Maximum zone-centre phonon frequency without LO shift and bulk modulus across a set of crystals of four elements

We have now calculated the maximum zone-centre phonon frequency without LO shift and bulk modulus for 10 crystals of four elements, using PET-OMAD-S in UPET, and the results are collected in the table. The mean atomic mass is given by the formula of each crystal and is not an output of the calculations.

| crystal | structure | mean atomic mass (u) | max. phonon at Γ, no LO shift (cm⁻¹) | bulk modulus (GPa) |
|---|---|---|---|---|
| BaSrPd4P4 | C2/m | 77.45 | 340.05 | 109 |
| TiTaSiGe | Pmm2 | 82.38 | 421.68 | 150 |
| RbBa2PCl2 | P-6m2 | 77.00 | 275.99 | 26 |
| ZnHgTeSe | R3m | 118.14 | 175.33 | 47 |
| TaGeSnC | P3m1 | 96.08 | 673.55 | 107 |
| GaB3As2N2 | P3m1 | 35.00 | 915.94 | 169 |
| Li2WGeO6 | R-3 | 36.63 | 888.15 | 160 |
| Ge3Sn2Te2Se3 | R3m | 94.74 | 177.70 | 40 |
| Hf2Ti3VN6 | Cm | 52.96 | 688.97 | 254 |
| K2Be2AsP | P-6m2 | 33.69 | 577.92 | 43 |

Hf2Ti3VN6 comes out on top for bulk modulus with 254 GPa, while RbBa2PCl2 sits at the bottom with 26 GPa. Where the bulk modulus is higher, the maximum zone-centre phonon frequency without LO shift is usually higher too. The trend does not hold for BaSrPd4P4 compared with K2Be2AsP. With 109 GPa against 43 GPa, BaSrPd4P4 has the higher bulk modulus, but its maximum zone-centre phonon frequency without LO shift of 340.05 cm⁻¹ is lower than that of K2Be2AsP, which is 577.92 cm⁻¹. If we take only the 3 crystals that contain phosphorus, their mean bulk modulus is 59 GPa, while the rest of the table averages 132 GPa.